This entry holds the change in volume per atom and distance to the site's neighbours of 11 tin-doped crystals, as calculated with PBEsol in the unnamed code.

```
crystal     crystal structure                      defect  change in volume (%)  mean distance to neighbours (Å)
SrCuP                P6_3/mmc  Sn-doped, cell of 24 atoms                   3.8                             2.53
CaGe2O5                  Pbam  Sn-doped, cell of 32 atoms                   2.8                             2.04
Ga3AsP2                Cmc2_1  Sn-doped, cell of 24 atoms                   2.7                             2.56
LaTiO3                   Pnma  Sn-doped, cell of 40 atoms                   2.0                             2.05
HfTiN2                  P-6m2  Sn-doped, cell of 36 atoms                   1.8                             2.21
MnGaCu2Te4                I-4  Sn-doped, cell of 32 atoms                   1.7                             2.80
AlP                 NiAs type  Sn-doped, cell of 72 atoms                   1.0                             2.63
Zr5Ga3O              P6_3/mcm  Sn-doped, cell of 36 atoms                   0.6                             2.77
CsMnSb                 P4/nmm  Sn-doped, cell of 24 atoms                   0.1                             2.72
GaSb              zinc blende  Sn-doped, cell of 32 atoms                  -0.2                             2.60
Ga2InSb2As               P3m1  Sn-doped, cell of 24 atoms                  -0.4                             2.71
```

On the whole, the distance to the site's neighbours falls as the change in volume per atom rises: where the change in volume per atom is larger, the distance to the site's neighbours is mostly smaller. Sn-doped MnGaCu2Te4 and Sn-doped GaSb go against this tendency. Sn-doped MnGaCu2Te4 has the larger change in volume per atom (1.7 % against -0.2 %), yet its distance to the site's neighbours is larger (2.80 Å against 2.60 Å).

The same kind of departure appears for Sn-doped SrCuP and Sn-doped LaTiO3. Here Sn-doped SrCuP reaches a larger change in volume per atom, 3.8 % as opposed to 2.0 %, and still its distance to the site's neighbours is larger, at 2.53 Å compared with 2.05 Å for Sn-doped LaTiO3. Sn-doped SrCuP has the largest change in volume per atom here, at 3.8 %, and Sn-doped Ga2InSb2As the smallest, at -0.4 %.